For 10 crystals that contain zinc, the band gaps were calculated with HSE06+D3(BJ) using VASP. The results are tabulated below. Geometry: relaxed with r2SCAN prior to the calculations recorded here. The column for mean atomic mass came from the chemical formula alone, not from any calculation.

```
crystal     structure  band gap (eV)  mean atomic mass (u)
ZnCdO2         Pmc2_1          1.547                  52.4
ZnSe         wurtzite          2.491                  72.2
ZnAuAs   half-Heusler          0.000                 112.4
ZnPbO2         P2_1/m          2.971                  76.1
ZnSe        rock salt          0.000                  72.2
MgZnO2           R-3m          4.436                  30.4
MgZn3O4            Pm          2.998                  35.6
ZnSnO3            R32          2.932                  46.4
MgZn5O6          C222          2.799                  37.3
ZnCdO2           P3m1          1.462                  52.4
```

The table showed a tendency for the mean atomic mass to be lower in crystals whose band gap was larger. ZnPbO2 and ZnCdO2 (Pmc2_1) were one exception. Although ZnPbO2 had the larger band gap (2.971 eV, against 1.547 eV for ZnCdO2 (Pmc2_1)), its mean atomic mass of 76.1 u was higher than the 52.4 u of ZnCdO2 (Pmc2_1). Although the band gap was almost equal for ZnPbO2 and MgZn3O4 (2.971 eV, 2.998 eV), the mean atomic mass was 76.1 u for ZnPbO2 and 35.6 u for MgZn3O4. The mean band gap was 2.735 eV among the 7 crystals that contain oxygen and 0.830 eV among the rest.